The table lists the Young's modulus, formation energy and volume per atom of 10 crystals of space group Ama2 that contain germanium, calculated with PET-OMat-S in UPET 0.3.1.

```
crystal       Young's modulus (GPa)  formation energy (eV/atom)  volume per atom (Å³)
Ag2HgGeTe3Se                     35                     -0.1322                 31.83
CuAgHgGeTe4                      29                     -0.0827                 31.58
CuAgHgGeSe4                      35                     -0.1640                 26.01
Zn2GeSnAs4                       74                     -0.1401                 25.06
CuAgHgGeS4                       41                     -0.1692                 22.43
Hf3TaSiGe                       242                     -0.6178                 18.36
MgGePb2N4                        79                      0.1824                 15.84
Nb2MnGe                         195                     -0.1942                 15.50
Mn2RuGe                         243                     -0.1357                 12.78
Mn2FeGe                         179                     -0.0986                 12.09
```

The lowest Young's modulus in the table belonged to CuAgHgGeTe4 (29 GPa), the highest to Mn2RuGe (243 GPa). On the whole, the volume per atom fell as the Young's modulus rose, though not in every case. This did not hold for Hf3TaSiGe and Mn2FeGe. Hf3TaSiGe had a higher Young's modulus (242 GPa, against 179 GPa for Mn2FeGe), and yet its volume per atom was larger: 18.36 Å³ against 12.09 Å³.